Density of states near the Fermi level and volume per atom across a set of crystals of two elements

Using PBEsol+D3(BJ) calculations run in VASP, the density of states near the Fermi level and volume per atom were determined for 6 crystals of two elements. The results are shown below. The column for the mean atomic mass requires no calculation, as its values are determined by the chemical formula alone.

```
crystal     structure  DOS within 0.2 eV of the Fermi level (states/eV per atom)  volume per atom (Å³)  mean atomic mass (u)
GeO2         fluorite                                                        0.1                  8.95                    35
CuAu           P4/mmm                                                        0.3                 13.69                   130
LuS         rock salt                                                        0.4                 18.14                   104
In2Au    antifluorite                                                        0.3                 22.36                   142
InSe        rock salt                                                        0.5                 23.60                    97
LaS         rock salt                                                        0.5                 23.62                    85
```

On the whole, the volume per atom follows the density of states near the Fermi level, with crystals of higher density of states near the Fermi level mostly showing a larger volume per atom. The trend does not hold for every pair. For LuS the density of states near the Fermi level is 0.4 states/eV per atom, higher than the 0.3 states/eV per atom of In2Au, but the volume per atom of LuS is 18.14 Å³, which is smaller than the 22.36 Å³ found for In2Au.